Crystals with the zinc-blende structure compared by shear modulus and lattice parameter a

Below are the shear modulus and lattice parameter a of 13 crystals with the zinc-blende structure. The values are results of PET-OMAD-S calculations carried out with UPET.

| crystal | shear modulus (GPa) | a (Å) |
|---|---|---|
| AgBr | 4.20 | 6.140 |
| MgTe | 9.08 | 6.437 |
| MgSe | 11.07 | 5.937 |
| CuI | 15.21 | 5.957 |
| MgS | 17.68 | 5.650 |
| ZnS | 33.32 | 5.357 |
| GaAs | 37.52 | 5.664 |
| ZnO | 38.50 | 4.552 |
| SiGe | 46.46 | 5.536 |
| MgO | 49.57 | 4.580 |
| BeS | 62.56 | 4.840 |
| TaC | 71.97 | 4.792 |
| GeC | 141.55 | 4.564 |

For most crystals in the table, a larger lattice parameter a corresponds to a lower shear modulus. The trend is broken by BeS and ZnO. With 4.840 Å, BeS has a larger lattice parameter a than ZnO with 4.552 Å, but the shear modulus of BeS (62.56 GPa) is higher than that of ZnO (38.50 GPa).

The lattice parameter a increases steadily along MgO 4.580 Å, MgS 5.650 Å, MgSe 5.937 Å, MgTe 6.437 Å, in which a single element is replaced by the heavier members of its group. The lattice parameter a of MgO is 4.580 Å and that of GeC is 4.564 Å, almost equal. Their shear moduli differ clearly, 49.57 GPa against 141.55 GPa. The largest lattice parameter a in the table is that of MgTe, 6.437 Å, and the smallest is that of ZnO, 4.552 Å.